### Computed transverse speed of sound, Poisson's ratio and estimated Vickers hardness of selected crystals that contain antimony

We calculated the transverse speed of sound, Poisson's ratio and estimated Vickers hardness of 10 crystals that contain antimony with MACE-MPA-0+D3(BJ), using MACE. The results are collected in the table. Whether each of these crystals can be made is not something these calculations answer. Some of them exist only on paper.

| crystal | structure | transverse speed of sound (km/s) | Poisson's ratio | estimated Vickers hardness (GPa) |
|---|---|---|---|---|
| Ga6SbAs2P3 | Cm | 2.831 | 0.2822 | 5.9 |
| GaSb | zinc blende | 2.148 | 0.2967 | 3.9 |
| AlGa5Sb6 | C222 | 2.201 | 0.2989 | 3.9 |
| Ga2InSb2As | Cm | 2.012 | 0.3068 | 3.4 |
| Al6SbAs2P3 | Cm | 3.431 | 0.3135 | 5.9 |
| AlGa2InSbP3 | Pm | 2.568 | 0.3219 | 4.4 |
| Al2GaBSb4 | Pm | 2.332 | 0.3242 | 4.1 |
| GaIn4Sb3As2 | Cm | 1.841 | 0.3273 | 2.9 |
| In6SbAs2P3 | Cm | 2.098 | 0.3347 | 3.5 |
| In4SbP3 | P-43m | 2.161 | 0.3366 | 3.5 |

The transverse speed of sound ranges from 1.841 km/s for GaIn4Sb3As2 to 3.431 km/s for Al6SbAs2P3. There is a tendency for the transverse speed of sound to be higher when the estimated Vickers hardness is higher. The tendency does not hold for GaSb and In4SbP3. With 3.9 GPa against 3.5 GPa, GaSb has the higher estimated Vickers hardness, but with 2.148 km/s against 2.161 km/s, its transverse speed of sound is lower. The 5 crystals that contain phosphorus have a mean transverse speed of sound of 2.618 km/s. For the others, the mean is 2.107 km/s. The series Al6SbAs2P3 3.431 km/s, Ga6SbAs2P3 2.831 km/s, In6SbAs2P3 2.098 km/s replaces one element by the next heavier member of its group each time. The transverse speed of sound drops with every replacement.